Calculated effective hole mass and mean nearest-neighbour distance of crystals of 5 elements

The effective hole mass and mean nearest-neighbour distance reported here for 7 crystals of 5 elements are calculated values. They were obtained with CP2K 2026.2, using PBE.

\begin{tabular}{lrrr}
\hline
crystal & structure & hole mass (mₑ) & mean nearest-neighbour distance (Å) \\
\hline
CrAgMoBiO8 & I-4 & 6.39 & 1.8612 \\
ScInCu2W4O16 & C2 & 2.32 & 1.8953 \\
ZrHfTiGeO8 & I-4 & 2.13 & 1.8853 \\
CaMgWMoO8 & I-4 & 2.06 & 1.8971 \\
MgHfTiPbO6 & R3m & 1.69 & 2.0168 \\
K4NbVAg2S8 & F222 & 1.61 & 2.5608 \\
Sn2Pb4TeSeS4 & Amm2 & 0.68 & 2.8432 \\
\hline
\end{tabular}

The mean nearest-neighbour distance is largest for Sn2Pb4TeSeS4 (2.8432 Å) and smallest for CrAgMoBiO8 (1.8612 Å). In general, a larger effective hole mass is accompanied by a smaller mean nearest-neighbour distance. One deviation from the trend is found when ScInCu2W4O16 is compared with ZrHfTiGeO8: with a larger effective hole mass (2.32 mₑ against 2.13 mₑ), ScInCu2W4O16 nevertheless has a mean nearest-neighbour distance that is larger (1.8953 Å against 1.8853 Å).